For each of 10 crystals that contain barium, the table gives the formation energy, bulk modulus, volume per atom and Poisson's ratio, computed with PBE using the unnamed code.

```
crystal	formation energy (eV/atom)	bulk modulus (GPa)	volume per atom (Å³)	Poisson's ratio
BaHfTi2O6 (P4/mmm)	-2.6858	173.69	12.08	0.3465
BaNbO3 (cubic perovskite)	-2.8418	169.50	14.00	0.2765
BaSrHfTiO6 (Pmm2)	-3.2087	134.46	13.76	0.2462
Ba2GaSbO6 (P4/mmm)	-2.1038	124.92	13.76	0.2232
Ba3Zr2O7 (I4/mmm)	-3.1735	119.22	16.34	0.2678
Ba2Hf2S3O3 (Fmmm)	-2.5043	102.55	19.86	0.2425
BaSnSO2 (P4/mmm)	-1.5945	87.13	18.50	0.2328
BaCa3Zn2N4 (Amm2)	-0.5443	65.85	18.22	0.3046
BaSrSi4 (C222_1)	-0.3698	55.31	24.55	0.2513
Ba3Sr (Fm-3m)	0.0038	9.39	60.91	0.2538
```

BaHfTi2O6 has the highest Poisson's ratio in the table, 0.3465, and Ba2GaSbO6 the lowest Poisson's ratio, 0.2232. The Poisson's ratio and the bulk modulus show no clear relation to each other here.